### Calculated volume per atom, density and band gap of crystals of space group P2/c

Listed below are 10 crystals of space group P2/c together with their volume per atom, density and band gap, as calculated with r2SCAN using the unnamed plane-wave code. The mean atomic mass follows from the chemical formula, so it does not depend on the calculations.

```
crystal    volume per atom (Å³)  mean atomic mass (u)  density (g/cm³)  band gap (eV)
NbMoAs4                    17.6                 81.42              7.7            0.0
NiWS4                      16.6                 61.80              6.2            0.0
LaNbO4                     13.8                 49.30              5.9            3.9
TaInO4                     12.1                 59.96              8.2            4.3
LuNbO4                     11.8                 55.31              7.8            3.8
ZnMoO4                     10.9                 37.55              5.7            2.5
TaGaO4                     10.6                 52.44              8.2            4.1
AlGaCu2O4                  10.4                 35.97              5.7            1.8
TaAlO4                     10.0                 45.32              7.5            4.2
TiTaV2C4                    9.8                 47.34              8.0            0.0
```

In general, a higher mean atomic mass goes with a larger volume per atom, although the trend is not strict. The trend does not hold for LuNbO4 and LaNbO4. Although the mean atomic mass of LuNbO4 is higher, at 55.31 u compared with 49.30 u, its volume per atom is smaller: 11.8 Å³ against 13.8 Å³. Along TaAlO4 10.0 Å³, TaGaO4 10.6 Å³, TaInO4 12.1 Å³, where only one element changes down its group, the volume per atom increases throughout.